What you see in the table are the mean nearest-neighbour distance and surface energy of 11 films with (110) faces that contain selenium, calculated with PET-OMat-S using UPET 0.3.1.

| crystal | crystal structure | film | mean nearest-neighbour distance (Å) | surface energy (J/m²) |
|---|---|---|---|---|
| Pb5TeSe4(110) | C2/m | 8.2 Å | 2.88 | 0.3 |
| Pb6Te2SeS3(110) | P2/m | 11.5 Å | 2.87 | 0.3 |
| InSe(110) | rock salt | 8.4 Å | 2.84 | 0.2 |
| LuSe(110) | rock salt | 3.9 Å | 2.73 | 0.7 |
| CdSe(110) | zinc blende | 10.9 Å | 2.65 | 0.3 |
| SnSeS(110) | I4_1md | 10.6 Å | 2.60 | 0.2 |
| Ti5Te2Se2(110) | C2/m | 6.7 Å | 2.57 | 1.1 |
| Cd3SeS2(110) | Cmc2_1 | 6.3 Å | 2.53 | 0.3 |
| MgCdSe2(110) | Pmn2_1 | 7.6 Å | 2.50 | 0.6 |
| ZnSe(110) | zinc blende | 4.1 Å | 2.40 | 0.2 |
| GeSe2(110) | I-42d | 8.6 Å | 2.32 | 0.4 |

In this table there is no clear connection between the mean nearest-neighbour distance and the surface energy.